Below are the change in volume per atom and distance to the site's neighbours of 11 point defects in crystals that contain titanium, as calculated using MACE-MPA-0 in MACE 0.3.16.

```
crystal	crystal structure	defect	change in volume (%)	mean distance to neighbours (Å)
TiRuO4	P-42_1m	12.5% N	2.2	2.0970
ZrTi2TaSi8	Pmm2	3.12% Sb	1.3	2.7147
TiNiSi2	P4/mmm	12.5% Zr	2.2	2.7224
ZrTi4N5	Immm	12.5% Bi	8.3	2.4290
TiTaSi2C4	P3m1	25% P	-1.6	1.8962
TiAlCu2	Heusler	V-doped, cell of 32 atoms	-0.5	2.6015
TiPtSi	half-Heusler	Au-doped, cell of 24 atoms	0.4	2.5987
HfTi7N8	C2/m	6.25% O	0.4	2.2462
TiSnO4	F-43m	Ga-doped, cell of 24 atoms	0.4	1.8161
TiCrC2	R-3m	Mo-doped, cell of 28 atoms	2.2	2.1120
HfTi2C3	P-3m1	Na-doped, cell of 24 atoms	0.3	2.3652
```

- In this table there is no clear relationship between change in volume per atom and distance to the site's neighbours.
- Splitting the table, the 3 crystals that contain carbon give a mean distance to the site's neighbours of 2.1245 Å and the others 2.4032 Å.
- TiNiSi2 with 12.5% Zr shows the largest distance to the site's neighbours in the table, at 2.7224 Å, whilst Ga-doped TiSnO4 shows the smallest, at 1.8161 Å.